**Computed formation energy and mean nearest-neighbour distance for crystals of two elements**

Calculations with SevenNet-l3i5 in SevenNet have now been completed for 9 crystals of two elements, and the table presents the resulting formation energy and mean nearest-neighbour distance.

```
crystal	structure	formation energy (eV/atom)	mean nearest-neighbour distance (Å)
Li2C3	C2/m	0.21	1.6857
Co3Ge2	P-6m2	-0.15	2.3157
TiPt	Pmma	-0.96	2.7527
Sn5Pb3	C222	0.05	3.1109
Y2O3	Ia-3	-3.56	2.2730
NbZn2	cubic Laves	-0.17	2.6683
Si3N4	Fd-3m	-0.99	1.8165
NbGe2	I4/mmm	-0.17	2.8041
GeSe2	Fdd2	-0.28	2.3979
```

The values of formation energy are bounded by those of Li2C3 and Y2O3, at 0.21 eV/atom and -3.56 eV/atom respectively. For these crystals, formation energy and mean nearest-neighbour distance appear to vary independently of each other.